# Table of defect formation energy and maximum shift of a host atom for point defects in crystals that contain silicon

The table covers 9 point defects in crystals that contain silicon. For each one it lists the defect formation energy and maximum shift of a host atom, as calculated in MACE 0.3.16 with MACE-MPA-0.

```
crystal    crystal structure                                                                 defect  defect formation energy (eV)  max. shift of a host atom (Å)
Si11Ge                  P3m1                           Si vacancy (site 10 of 11), cell of 35 atoms                         2.811                          0.351
Si5GeSn2                Cmm2                                    Si-on-Sn antisite, cell of 32 atoms                        -0.190                          0.180
Si3Ge6Sn                 R3m                                       O interstitial, cell of 31 atoms                        -2.292                          0.507
MoSiC2                   R3m                                      Mo interstitial, cell of 29 atoms                         1.906                          1.135
SiGe2SnO8               Cmm2                    O vacancy (next to 2 Ge and 1 Sn), cell of 23 atoms                         4.536                          0.391
ThTc2Si2              I4/mmm  Tc vacancy, +1.6% biaxial strain in the (001) plane, cell of 24 atoms                         1.616                          0.075
Si5Ge2                   R3m                            Si vacancy (site 3 of 10), cell of 41 atoms                         2.569                          1.983
Si3Ge3N8                 P-6                             N vacancy (next to 3 Si), cell of 27 atoms                         4.488                          0.068
Si5GeN8                   Cc                             Si vacancy (site 4 of 5), cell of 27 atoms                        11.343                          0.182
```

Sorting the table by maximum shift of a host atom does not put the defect formation energy in any recognisable order. The maximum shift of a host atom hardly differs between the Si-on-Sn antisite in Si5GeSn2 (0.180 Å) and the Si vacancy in Si5GeN8 (0.182 Å). The defect formation energy, on the other hand, does: -0.190 eV against 11.343 eV. If we split the table, the 3 crystals that contain tin average 0.685 eV in defect formation energy, and the rest average 4.122 eV.

The defects are neutral, and their energies are for atoms exchanged with the pure elements.